# Computed Fermi velocity and density of states near the Fermi level across crystals with the fcc structure

This table covers 9 crystals with the fcc structure. Their Fermi velocity and density of states near the Fermi level come from PBE+SOC calculations run in Elk 10.4.9. Structures come from a prior relaxation with PBEsol.

| crystal | mean Fermi velocity (×10⁵ m/s) | DOS within 0.2 eV of the Fermi level (states/eV per atom) |
|---|---|---|
| Cu | 10.9 | 0.30 |
| Ir | 7.4 | 0.91 |
| Co | 3.7 | 1.13 |
| Rh | 6.0 | 1.30 |
| Pt | 4.1 | 1.58 |
| La | 4.5 | 1.84 |
| Sc | 2.7 | 1.86 |
| Pd | 2.9 | 2.05 |
| Gd | 2.1 | 2.70 |

Of all entries, Cu reaches the highest Fermi velocity (10.9 ×10⁵ m/s) and Gd the lowest (2.1 ×10⁵ m/s). In most pairs, the crystal with the higher density of states near the Fermi level has the lower Fermi velocity. La and Co run against this tendency: La has the higher density of states near the Fermi level (1.84 states/eV per atom against 1.13 states/eV per atom), yet its Fermi velocity is higher, 4.5 ×10⁵ m/s against 3.7 ×10⁵ m/s.